Here are 13 crystals that contain indium, and for each one we've got the minimum direct gap, elastic constant C12 and elastic constant C13, computed with PBEsol using GPAW.

| crystal | structure | minimum direct gap (eV) | C12 (GPa) | C13 (GPa) |
|---|---|---|---|---|
| AlIn4SbP4 | I-4 | 0.797 | 43.46 | 51 |
| Cs2GaInSe4 | I-42m | 1.879 | 11.02 | 8 |
| LiInTl2Cl6 | P4/mmm | 1.649 | 14.16 | 12 |
| AlInO3 | R3m | 2.413 | 159.77 | 132 |
| GaInTl2Se4 | I-42m | 0.290 | 19.65 | 19 |
| ScInN2 | P3m1 | 1.435 | 126.23 | 108 |
| Rb2AlInSe4 | I-42m | 2.114 | 11.45 | 9 |
| Al2InAs3 | I-4m2 | 0.989 | 29.55 | 51 |
| Al2InAsP2 | P3m1 | 1.606 | 49.51 | 41 |
| AlInTeC | R3m | 0.533 | 45.89 | 24 |
| InAlN2 | P4/mmm | 2.439 | 68.45 | 149 |
| KInSe2 | I4/mcm | 1.758 | 12.15 | 9 |
| YSc2InN4 | I4/mmm | 0.622 | 98.45 | 119 |

- Of all the crystals listed, InAlN2 comes out with the highest elastic constant C13, 149 GPa, while Cs2GaInSe4 has the lowest, 8 GPa.
- There's a general trend here: the higher the elastic constant C12, the higher the elastic constant C13, more or less.
- ScInN2 and InAlN2 don't follow the trend. The elastic constant C12 of ScInN2 is 126.23 GPa, that of InAlN2 68.45 GPa, yet ScInN2 has the lower elastic constant C13: 108 GPa against 149 GPa.
- Take the 3 crystals that contain nitrogen: mean elastic constant C13 125 GPa. The others: mean elastic constant C13 36 GPa.